We calculated the band gaps of 13 crystals that contain iodine with r2SCAN+rVV10, using VASP, and collected the results in the table below. The geometries used here had been relaxed with r2SCAN+D3(BJ) first. The mean atomic mass comes straight from the formula, not from the calculations.

```
crystal,structure,mean atomic mass (u),band gap (eV)
SbAsI3Cl3,P3,85.47,2.9
PbI2,P6_3mc,153.67,2.6
PbI2,P3m1,153.67,2.6
PbI2,CdI2 type,153.67,2.6
MgZnI4,P2/m,99.55,2.4
SbAsI6,R3,119.76,2.1
BiTeI,P6_3mc,154.49,1.5
TaI2Cl2,Immm,101.13,1.4
InCuI4,C2/m,114.33,0.3
TaPI,P3m1,112.94,0.0
NbAlAs2I2,P2/m,87.26,0.0
TaPI,P-6m2,112.94,0.0
PI5,P4/nmm,110.91,0.0
```

There is no obvious link between the mean atomic mass and the band gap here. In the table, 3 crystals contain phosphorus. Their mean band gap is 0.0 eV, compared with 1.8 eV for the rest.